Crystals of space group P4/mmm: net spin moments per atom

For 12 crystals of space group P4/mmm, I calculated the net spin moments per atom with LDA in SIESTA. The results are in the table below. For the structures themselves, I relied on an earlier relaxation with PBE. The mean atomic mass is simply derived from the formula and is not a calculated result.

| crystal | mean atomic mass (u) | net moment per atom (μB) |
|---|---|---|
| Ca2TiMnO6 | 27.90 | 0.30 |
| Mg2CrFe | 39.11 | 0.00 |
| Ti2AlCo | 45.41 | 0.00 |
| Sr2ZrRuO6 | 46.35 | 0.13 |
| Ba2VSbO6 | 54.34 | 0.12 |
| FeNi | 57.27 | 1.63 |
| Fe5Co2Ni3 | 57.32 | 1.78 |
| ZnFe2Ge | 62.42 | 0.38 |
| TiNbPb2O6 | 65.12 | 0.00 |
| HfRuPb2O6 | 79.00 | 0.03 |
| MnNi9Pt2 | 81.11 | 0.80 |
| Mn2InAu | 105.42 | 0.00 |

Averaged over the 3 crystals that contain nickel, the net spin moment per atom is 1.40 μB. For the remaining crystals it is 0.11 μB. There is no evident connection between the net spin moment per atom and the mean atomic mass among these crystals.